**Crystals of space group F-43m that contain oxygen: calculated effective electron mass, band gap and lattice parameter a**

Using r2SCAN within VASP, we calculated the effective electron mass, band gap and lattice parameter a of 10 crystals of space group F-43m that contain oxygen. The results are collected in the table. It should be borne in mind that such calculations do not indicate whether every crystal listed can be made. Some are known only on paper.

| crystal | electron mass (mₑ) | band gap (eV) | a (Å) |
|---|---|---|---|
| LaScTiSnO6 | 0.9 | 2.712 | 7.98 |
| NaScHfTiO6 | 0.8 | 1.457 | 7.85 |
| SrHfTiPbO6 | 0.8 | 3.038 | 8.03 |
| BaCaZrTiO6 | 0.6 | 2.888 | 8.09 |
| SrCaZrTiO6 | 0.6 | 2.938 | 8.01 |
| BaCaZrHfO6 | 0.5 | 3.982 | 8.28 |
| Mg4TiSnO8 | 0.4 | 3.720 | 8.47 |
| Mg4ZrSnO8 | 0.4 | 3.310 | 8.60 |
| ZnGa4CdO8 | 0.2 | 2.626 | 8.50 |
| MgZnIn4O8 | 0.2 | 2.206 | 8.95 |

The lattice parameter a ranges from 7.85 Å for NaScHfTiO6 to 8.95 Å for MgZnIn4O8. In general, the effective electron mass is smaller where the lattice parameter a is larger, although the relation is not strict. This tendency is not without exceptions. Although LaScTiSnO6 has the larger lattice parameter a (7.98 Å against 7.85 Å for NaScHfTiO6), its effective electron mass of 0.9 mₑ is larger than that of NaScHfTiO6, 0.8 mₑ. The lattice parameter a of LaScTiSnO6 (7.98 Å) is close to that of SrCaZrTiO6 (8.01 Å), whereas their effective electron mass values, 0.9 mₑ and 0.6 mₑ, are distinctly different. The mean lattice parameter a is 8.67 Å for the 3 crystals that contain magnesium and 8.11 Å for all others.